**Calculated formation energy, mean nearest-neighbour distance and density of crystals of space group Pnma**

For 8 crystals of space group Pnma we tabulate the formation energy, mean nearest-neighbour distance and density. These are computed results, obtained with PET-OMAD-S using UPET. The column of mean atomic masses needs no calculation, since it comes straight from the formula.

```
crystal,mean atomic mass (u),formation energy (eV/atom),mean nearest-neighbour distance (Å),density (g/cm³)
PtSi,111.6,-0.737,2.4169,12.5
LaLuS3,82.0,-1.961,2.6712,5.7
BaCl2,69.4,-2.604,3.0868,4.1
LiMgAs,35.4,-0.726,2.6396,3.0
AlSiP3,29.6,-0.338,2.2611,2.8
LiMgN,15.1,-0.715,2.1007,2.4
LiMgP,20.7,-0.753,2.5576,1.9
MgH2,8.8,-0.147,1.9948,1.8
```

Of the crystals listed, MgH2 has the highest formation energy (−0.147 eV/atom) and BaCl2 the lowest (−2.604 eV/atom). The mean nearest-neighbour distance and the formation energy tend to move in opposite directions: a larger mean nearest-neighbour distance mostly goes with a lower formation energy. One case running against this is LiMgAs, whose mean nearest-neighbour distance (2.6396 Å) exceeds that of PtSi (2.4169 Å) while its formation energy (−0.726 eV/atom) is higher than that of PtSi (−0.737 eV/atom). The mean formation energy is −0.585 eV/atom among the 4 crystals that contain magnesium and −1.410 eV/atom among those that do not. The mean nearest-neighbour distance hardly separates LaLuS3 (2.6712 Å) from LiMgAs (2.6396 Å). The formation energy, by contrast, does: −1.961 eV/atom against −0.726 eV/atom.